The table lists the band gaps of 10 crystals of space group Cm, calculated with HSE06 in VASP 6.6.1. The crystal structures were relaxed beforehand, with PBE. A note on the mass column. No calculation is needed for it. It comes from the chemical formula alone.

<table>
<tr><th>crystal</th><th>band gap (eV)</th><th>mean atomic mass (u)</th></tr>
<tr><td>YScGa4N6</td><td>3.75</td><td>41.4</td></tr>
<tr><td>Al3GaB2N6</td><td>5.32</td><td>21.4</td></tr>
<tr><td>KNaPt4Se3S3</td><td>1.75</td><td>98.0</td></tr>
<tr><td>Ga5SbAsPN2</td><td>0.00</td><td>60.4</td></tr>
<tr><td>Y2ScAlN4</td><td>2.86</td><td>38.2</td></tr>
<tr><td>NaLiTaNbO6</td><td>5.11</td><td>40.0</td></tr>
<tr><td>Sc2AlGaN4</td><td>2.20</td><td>30.3</td></tr>
<tr><td>Al4AsP3</td><td>2.19</td><td>34.5</td></tr>
<tr><td>SnPb4Te2Se3</td><td>0.78</td><td>144.0</td></tr>
<tr><td>Sb2Te2Se</td><td>0.37</td><td>115.5</td></tr>
</table>

Now compare band gap and mean atomic mass. Crystals with a larger band gap mostly have a lower mean atomic mass. This is a tendency, not a strict rule. Not every pair follows the trend. For YScGa4N6 the band gap is 3.75 eV and the mean atomic mass is 41.4 u. For Al4AsP3 they are 2.19 eV and 34.5 u. So YScGa4N6 has the larger band gap, but its mean atomic mass is higher. For Al3GaB2N6 the band gap is 5.32 eV. No crystal in the table goes above that. For Ga5SbAsPN2 it is 0.00 eV, and none goes below. Compare two groups. Group one: the 3 crystals that contain selenium, with a mean band gap of 0.97 eV. Group two: the rest, with 3.06 eV.